# Calculated density and lattice parameter a of crystals with the fluorite structure

For 10 crystals with the fluorite structure, the table lists density and lattice parameter a as calculated at the AM05 level in VASP. Unlike the other columns, the mean atomic mass is fixed by the formula.

```
crystal  mean atomic mass (u)  density (g/cm³)  a (Å)
CaF2                    26.02              3.2  5.447
CaCl2                   36.99              2.5  6.680
CoSi2                   38.37              5.1  5.303
ZrO2                    41.07              6.3  5.067
SrF2                    41.87              4.3  5.803
SnO2                    50.24              7.6  5.090
RuSi2                   52.41              5.9  5.624
HfO2                    70.16             11.1  5.019
CoMo2                   83.61              9.2  5.655
LuBr2                  111.59              7.0  6.812
```

I see a general tendency for mean atomic mass and density to increase together. LuBr2 goes against this. Its mean atomic mass is higher than that of HfO2 (111.59 u against 70.16 u), yet its density is lower (7.0 g/cm³ against 11.1 g/cm³). The volume per atom of LuBr2 is 26.3 Å³, compared with 10.5 Å³ for HfO2. Since density is mass per volume, this extra room more than makes up for the heavier atoms of LuBr2, and LuBr2 ends up the less dense of the two. Of all entries, HfO2 shows the highest density (11.1 g/cm³) and CaCl2 the lowest (2.5 g/cm³). I find a mean density of 8.3 g/cm³ for the 3 crystals that contain oxygen and of 5.3 g/cm³ for the remainder.